## Calculated bulk modulus and lattice parameter c for crystals of space group Cc that contain nitrogen

The table lists the bulk modulus and lattice parameter c of 8 crystals of space group Cc that contain nitrogen, calculated with PET-OMat-S in UPET.

```
crystal   bulk modulus (GPa)   c (Å)
Hf3TiN2               187.28  6.1179
Hf3RuN2               188.91  5.8613
Ge2SiN4               205.03  5.8379
Hf2SiN4               157.99  5.7534
YAlGaN3               154.04  5.2310
ZnInSiN3              156.96  5.2251
MgMnZnN3              135.93  5.1495
YZnSiN3               151.38  5.1327
```

The highest bulk modulus in the table was found for Ge2SiN4, at 205.03 GPa, and the lowest for MgMnZnN3, at 135.93 GPa. Crystals with a higher bulk modulus mostly showed a larger lattice parameter c as well. The comparison of Ge2SiN4 with Hf3TiN2 ran counter to this: a bulk modulus of 205.03 GPa against 187.28 GPa came with a lattice parameter c of 5.8379 Å against 6.1179 Å, so the lattice parameter c of Ge2SiN4 was smaller. The 3 crystals that contain zinc had a mean bulk modulus of 148.09 GPa, compared with 178.65 GPa for the others. It should be kept in mind that such calculations did not determine whether each of these crystals can be made, as some are purely hypothetical.